Crystals of space group F-43m: density of states near the Fermi level and maximum atomic spin moment

The table lists the density of states near the Fermi level and maximum atomic spin moment of 9 crystals of space group F-43m. All values were calculated with LDA in VASP. All crystal structures came from an earlier relaxation with PBEsol.

| crystal | DOS within 0.2 eV of the Fermi level (states/eV per atom) | max. spin moment of an atom (μB) |
|---|---|---|
| YZrFe4 | 0.960 | 1.6 |
| TiNbCo4 | 1.525 | 0.0 |
| Mn2IrGe | 0.758 | 2.8 |
| TiCo4Mo | 1.750 | 0.0 |
| YNbFe4 | 1.200 | 1.5 |
| YHfFe4 | 0.935 | 1.6 |
| LiTiFePt | 0.994 | 0.1 |
| AlCo4Mo | 1.394 | 0.0 |
| AlCoNiRu | 1.182 | 0.8 |

Averaged over the 3 crystals that contain titanium, the maximum atomic spin moment was 0.0 μB. For the remaining crystals the mean was 1.4 μB. A larger maximum atomic spin moment tended to go with a lower density of states near the Fermi level in this table. An example that did not follow was YNbFe4 against LiTiFePt. The maximum atomic spin moment was 1.5 μB for YNbFe4 and 0.1 μB for LiTiFePt, yet the density of states near the Fermi level of YNbFe4 (1.200 states/eV per atom) was higher than that of LiTiFePt (0.994 states/eV per atom).